Calculated change in volume per atom, distance to the site's neighbours and maximum gap near the Fermi level for point defects in crystals that contain cadmium

Here we collect 12 point defects in crystals that contain cadmium and list their change in volume per atom, distance to the site's neighbours and maximum gap near the Fermi level. All values were calculated with PBEsol, using the unnamed code.

```
crystal    crystal structure                      defect  change in volume (%)  mean distance to neighbours (Å)  max. gap near the Fermi level (eV)
CdTe                wurtzite  Cu-doped, cell of 36 atoms                 −2.00                           2.5664                                 0.6
CdSe                wurtzite                    6.25% Zn                 −1.43                           2.4637                                 0.6
CdSiP2                 I-42d                     6.25% B                 −1.35                           2.0108                                 1.2
In2CdO4               spinel                    6.25% Mg                 −0.84                           2.1290                                 1.0
MgZn6CdO8                 Cm                    16.7% Al                 −0.35                           1.8191                                 0.9
Zn3CdSeS3                 Cm                     8.33% P                  0.04                           2.3794                                 1.1
ZnCdHgS3                  Cm  As-doped, cell of 36 atoms                  0.54                           2.5431                                 0.4
CdSiAs2                I-42d  Se-doped, cell of 32 atoms                  0.84                           2.5966                                 0.4
Cd4Se3S                   Cm  Te-doped, cell of 32 atoms                  1.27                           2.7581                                 0.5
Mg2Cd3Se5              I-4m2   I-doped, cell of 50 atoms                  1.88                           2.9870                                 1.2
MgZnCd2S4                 Pm                    12.5% Cl                  3.11                           2.6388                                 1.5
Cd2SeS                 P-4m2   I-doped, cell of 32 atoms                  3.55                           2.9906                                 0.7
```

In most cases, going to a crystal with a larger distance to the site's neighbours also brings a larger change in volume per atom. The tendency does not hold everywhere. Take Cu-doped CdTe and MgZn6CdO8 with 16.7% Al: Cu-doped CdTe has the larger distance to the site's neighbours, 2.5664 Å against 1.8191 Å, but its change in volume per atom of −2.00 % is smaller than the −0.35 % of MgZn6CdO8 with 16.7% Al. With 2.5664 Å and 2.5966 Å, Cu-doped CdTe and Se-doped CdSiAs2 are almost equal in distance to the site's neighbours, yet the change in volume per atom is −2.00 % for Cu-doped CdTe and 0.84 % for Se-doped CdSiAs2.